Results for crystals of space group P3m1: volume per atom and density

Calculations with r2SCAN, carried out in the unnamed plane-wave code, provided the volume per atom and density of the 20 crystals of space group P3m1 given in the table. The mean atomic mass depends only on the chemical formula and is therefore not a result of the calculations.

```
crystal          volume per atom (Å³)  density (g/cm³)  mean atomic mass (u)
GaInAsP                         24.24            4.974                    73
VW3CN3                           9.89           13.784                    82
NiCuRu2                         12.52           10.756                    81
ZrSi3C4                         11.74            3.951                    28
V3Co2NiSi3                      13.32            5.729                    46
TiNbGe                          17.45            6.768                    71
Ba2Sr3Ta2Nb2O15                 13.77            6.661                    55
NaLiSe2                         22.57            3.455                    47
Si3Ge5                          21.65            4.290                    56
TiNbSi                          17.35            5.386                    56
Si5Ge5C2                        18.05            4.045                    44
YNbBe2SiGe                      15.23            5.460                    50
TiNbC                           13.54            6.245                    51
CrW2MoN4                         9.61           12.354                    71
Hg6SeS5                         26.63            7.497                   120
NaLiO2                          10.31            2.494                    15
ZnHg2SeS2                       24.85            6.789                   102
CuRh                            12.81           10.785                    83
InAuPd2                         17.39           12.524                   131
Al2CuRh                         13.97            6.551                    55
```

In general, a higher mean atomic mass is accompanied by a higher density. An exception to this trend is GaInAsP: its mean atomic mass is higher than that of Ba2Sr3Ta2Nb2O15 (73 u vs 55 u), yet its density is lower (4.974 g/cm³ vs 6.661 g/cm³).

The greater mean atomic mass of GaInAsP is outweighed by the larger volume per atom, 24.24 Å³ compared with 13.77 Å³ for Ba2Sr3Ta2Nb2O15, so that GaInAsP is the less dense of the two. An additional case in which the trend is not obeyed is given by Si3Ge5 and V3Co2NiSi3. Of the two, the higher mean atomic mass is found for Si3Ge5, at 56 u versus 46 u, while the density of Si3Ge5 is lower, at 4.290 g/cm³ versus 5.729 g/cm³. Although the atoms of Si3Ge5 are heavier, Si3Ge5 is the less dense of the two, because they take up more room (21.65 Å³ per atom against 13.32 Å³ for V3Co2NiSi3). The highest density in the table is found for VW3CN3, at 13.784 g/cm³, and the lowest for NaLiO2, at 2.494 g/cm³.